**A table of effective hole mass, effective electron mass and minimum direct gap for crystals that contain silicon**

The table lists the effective hole mass, effective electron mass and minimum direct gap of 10 crystals that contain silicon, calculated with TPSS in VASP. The crystal structures had been relaxed with r2SCAN before these calculations. The mean atomic mass in the table is not a calculated result but follows directly from the formula.

| crystal | structure | mean atomic mass (u) | hole mass (mₑ) | electron mass (mₑ) | minimum direct gap (eV) |
|---|---|---|---|---|---|
| Si4Se7S | C2 | 58.1 | 1.042 | 0.5 | 2.74 |
| HfSiO4 | R-3m | 45.1 | 0.934 | 0.8 | 1.84 |
| HfSi3S8 | C2/m | 43.3 | 0.555 | 0.4 | 0.60 |
| CdSi2SnO6 | C2/c | 38.3 | 1.354 | 1.7 | 3.20 |
| ZrHfSi2O8 | P2 | 37.8 | 1.421 | 1.0 | 3.59 |
| Si7PbC8 | Pm | 31.2 | 0.598 | 0.3 | 0.97 |
| ZnSiN2 | R3m | 30.4 | 0.567 | 0.2 | 0.77 |
| Mg2SiGeO6 | Cc | 24.5 | 3.777 | 0.4 | 4.04 |
| Mg4SiGeO8 | P3m1 | 23.3 | 3.688 | 0.4 | 4.24 |
| MgSiP2O8 | Amm2 | 20.2 | 2.402 | 0.5 | 3.94 |

As a tendency, the effective hole mass increases with the minimum direct gap, so crystals with a larger minimum direct gap mostly show a larger effective hole mass. Mg4SiGeO8 goes against this tendency: its minimum direct gap is larger than that of Mg2SiGeO6 (4.24 eV against 4.04 eV), yet its effective hole mass is smaller (3.688 mₑ against 3.777 mₑ). On average, the effective hole mass is 3.289 mₑ for the 3 crystals that contain magnesium and 0.924 mₑ for the rest.